Below are substitution energy, distance to the site's neighbours and change in volume per atom for 8 aluminium-doped crystals that contain tin, as obtained from calculations with LDA in VASP.

| crystal | crystal structure | defect | substitution energy (eV) | mean distance to neighbours (Å) | change in volume (%) |
|---|---|---|---|---|---|
| Ge3Sn3N8 | Pm | Al-doped, cell of 28 atoms | -2.20 | 1.848 | -2.01 |
| Si2Ge2Sn | R3m | Al-doped, cell of 30 atoms | -0.14 | 2.526 | 0.09 |
| Ge3Sn | Pmn2_1 | Al-doped, cell of 32 atoms | -0.02 | 2.460 | -1.41 |
| SiGe4Sn3 | P-43m | Al-doped, cell of 32 atoms | 0.00 | 2.464 | -1.24 |
| Si3Sn | R3m | Al-doped, cell of 28 atoms | 0.01 | 2.410 | -1.59 |
| Ca3Rh4Sn13 | Pm-3n | Al-doped, cell of 40 atoms | 0.37 | 3.255 | -0.36 |
| HfNiSn | half-Heusler | Al-doped, cell of 24 atoms | 0.94 | 2.544 | -0.72 |
| MgSnSeS | R3m | Al-doped, cell of 28 atoms | 1.50 | 2.557 | -0.76 |

Distance to the site's neighbours and change in volume per atom tend to move together here. Crystals with a larger distance to the site's neighbours mostly show a larger change in volume per atom. Compared with Al-doped Si2Ge2Sn, Al-doped MgSnSeS has a larger distance to the site's neighbours (2.557 Å against 2.526 Å) but a smaller change in volume per atom (-0.76 % against 0.09 %), contrary to the tendency. Al-doped Ca3Rh4Sn13 has the largest distance to the site's neighbours, at 3.255 Å. Al-doped Ge3Sn3N8 has the smallest, at 1.848 Å. The defects are neutral, and their energies refer to atoms exchanged with the pure elements.